### Crystals that contain cadmium: Fermi velocity, volume per atom, density and elastic constant C12

For 11 crystals that contain cadmium, the table gives Fermi velocity, volume per atom, density and elastic constant C12. The values come from PBEsol calculations run in GPAW.

```
crystal,mean Fermi velocity (×10⁵ m/s),volume per atom (Å³),density (g/cm³),C12 (GPa)
LaCd (CsCl type),3.346,28.7,7.259,46.4
ScCd (CsCl type),3.283,21.1,6.205,66.9
Li2TlCd (F-43m),11.000,19.0,7.219,35.0
NbCd3 (Cu3Au type),4.880,18.8,9.491,88.0
Li2MgCd (F-43m),9.387,18.8,3.331,28.7
LiCdAuSn (F-43m),10.223,18.7,9.640,73.8
CdAg (CsCl type),14.600,18.0,10.163,98.2
Li2InCd (Heusler),12.301,17.8,5.612,32.9
Li2CdAg (F-43m),9.292,16.9,5.762,47.7
CdSiCS (P3m1),3.159,15.4,4.972,64.8
CdCuO2 (P4/mmm),3.553,11.2,7.687,131.8
```

On the whole, density follows elastic constant C12: where the elastic constant C12 is higher, the density tends to be higher. The trend does not hold for CdSiCS and Li2TlCd. Although the elastic constant C12 of CdSiCS is higher (64.8 GPa versus 35.0 GPa), its density is lower (4.972 g/cm³ versus 7.219 g/cm³). The tendency also fails for ScCd and LaCd. Although ScCd has the higher elastic constant C12 of the two (66.9 GPa versus 46.4 GPa), its density is lower: 6.205 g/cm³ against 7.259 g/cm³.